Calculated values (SevenNet-0, SevenNet 0.13.0) of the density, formation energy and mean nearest-neighbour distance for 9 crystals of space group C2/m follow. The formula alone determines the mean atomic mass given in the table.

| crystal | density (g/cm³) | formation energy (eV/atom) | mean nearest-neighbour distance (Å) | mean atomic mass (u) |
|---|---|---|---|---|
| Sr4TaRhO8 | 6.16 | −2.59 | 2.1439 | 54 |
| GdInO3 | 7.12 | −2.47 | 2.1756 | 64 |
| Nb2V2WMo | 9.65 | −0.11 | 2.6838 | 95 |
| YSc2InN4 | 5.73 | −1.35 | 2.2849 | 44 |
| InAgO | 6.60 | −0.43 | 2.1647 | 80 |
| La2ScAlO6 | 6.01 | −3.44 | 2.0411 | 45 |
| GaBSb2 | 6.57 | 0.35 | 2.6160 | 81 |
| La2GaAg3O6 | 6.19 | −1.82 | 2.1375 | 64 |
| Zr3TiNb2N6 | 7.09 | −1.46 | 2.1965 | 49 |

As a rule, a higher mean atomic mass goes with a higher density, though not in every case. GaBSb2 and GdInO3 do not fit. The mean atomic mass is higher for GaBSb2 (81 u against 64 u), while the density of GaBSb2 is lower (6.57 g/cm³ against 7.12 g/cm³). The volume per atom of GaBSb2 is 20.5 Å³, that of GdInO3 only 14.9 Å³. This outweighs the heavier atoms of GaBSb2, which is therefore the less dense crystal. The highest density in the table belongs to Nb2V2WMo (9.65 g/cm³), the lowest to YSc2InN4 (5.73 g/cm³).